Density, mean nearest-neighbour distance and formation energy of crystals that contain titanium

I calculated the density, mean nearest-neighbour distance and formation energy of 10 crystals that contain titanium with optPBE-vdW, using VASP, and the table lists the results. Unlike the other columns, the mean atomic mass comes from the formula and not from any calculation.

| crystal | structure | density (g/cm³) | mean nearest-neighbour distance (Å) | formation energy (eV/atom) | mean atomic mass (u) |
|---|---|---|---|---|---|
| TiAuPd | Cmmm | 11.790 | 2.75 | -0.570 | 117 |
| Hf2TiSe4S2 | P-3m1 | 6.010 | 2.62 | -1.371 | 87 |
| TiPtSiGe | Pmn2_1 | 8.765 | 2.54 | -0.423 | 86 |
| HfTi3Se8 | P-3m1 | 5.547 | 2.60 | -1.200 | 79 |
| TiSn2Se4S2 | P-3m1 | 4.854 | 2.66 | -0.651 | 74 |
| Zr2TiSe4S2 | P-3m1 | 4.638 | 2.63 | -1.377 | 68 |
| Ti6SiGe2 | P-62m | 5.205 | 2.61 | -0.629 | 51 |
| CdTiO3 | I4/mcm | 6.018 | 2.05 | -2.423 | 42 |
| TiB | I4_1/amd | 4.556 | 2.11 | -0.796 | 29 |
| TiAlN2 | R-3m | 4.679 | 2.06 | -1.518 | 26 |

Of the crystals listed, TiAuPd has the largest mean nearest-neighbour distance, 2.75 Å, and CdTiO3 the smallest, 2.05 Å. Where one crystal has a higher mean atomic mass than another, its mean nearest-neighbour distance is usually larger too. Compare TiPtSiGe and Zr2TiSe4S2. Although the mean atomic mass of TiPtSiGe (86 u) is higher than that of Zr2TiSe4S2 (68 u), the mean nearest-neighbour distance of TiPtSiGe (2.54 Å) is smaller than that of Zr2TiSe4S2 (2.63 Å).